## Crystals of space group P4/mmm that contain oxygen compared by density and volume per atom

Take 11 crystals of space group P4/mmm that contain oxygen. Their density and volume per atom, as listed below, were obtained from MACE-MPA-0 calculations in MACE 0.3.16. The mean atomic mass is given by the composition. The calculations do not produce it.

<table>
<tr><th>crystal</th><th>mean atomic mass (u)</th><th>density (g/cm³)</th><th>volume per atom (Å³)</th></tr>
<tr><td>Li2TiMoO6</td><td>25</td><td>3.6</td><td>11.8</td></tr>
<tr><td>CrMoO6</td><td>30</td><td>3.8</td><td>13.5</td></tr>
<tr><td>Sr4TiNb2PbO12</td><td>49</td><td>5.6</td><td>14.5</td></tr>
<tr><td>BaSrZr2O6</td><td>50</td><td>5.5</td><td>15.1</td></tr>
<tr><td>La2TiInO6</td><td>54</td><td>6.6</td><td>13.4</td></tr>
<tr><td>La2GaRuO6</td><td>54</td><td>7.3</td><td>12.3</td></tr>
<tr><td>Ba2LaCu3O6</td><td>58</td><td>6.1</td><td>15.9</td></tr>
<tr><td>Re2WO9</td><td>58</td><td>7.0</td><td>13.9</td></tr>
<tr><td>In3BrO4</td><td>61</td><td>6.4</td><td>15.9</td></tr>
<tr><td>La2ZrPbO6</td><td>67</td><td>7.1</td><td>15.7</td></tr>
<tr><td>EuBi2IO4</td><td>95</td><td>8.1</td><td>19.4</td></tr>
</table>

The mean atomic mass and the volume per atom tend to move together. A higher mean atomic mass usually comes with a larger volume per atom. There can be exceptions. Compare La2TiInO6 with Sr4TiNb2PbO12. The mean atomic mass is 54 u for La2TiInO6 and 49 u for Sr4TiNb2PbO12. The volume per atom is 13.4 Å³ for La2TiInO6 and 14.5 Å³ for Sr4TiNb2PbO12. So here the trend breaks, since the volume per atom of La2TiInO6 is smaller. Now split the table. 3 crystals contain titanium. Their mean volume per atom is 13.2 Å³. The others average 15.2 Å³. EuBi2IO4 has the largest volume per atom here, 19.4 Å³. Li2TiMoO6 has the smallest, 11.8 Å³.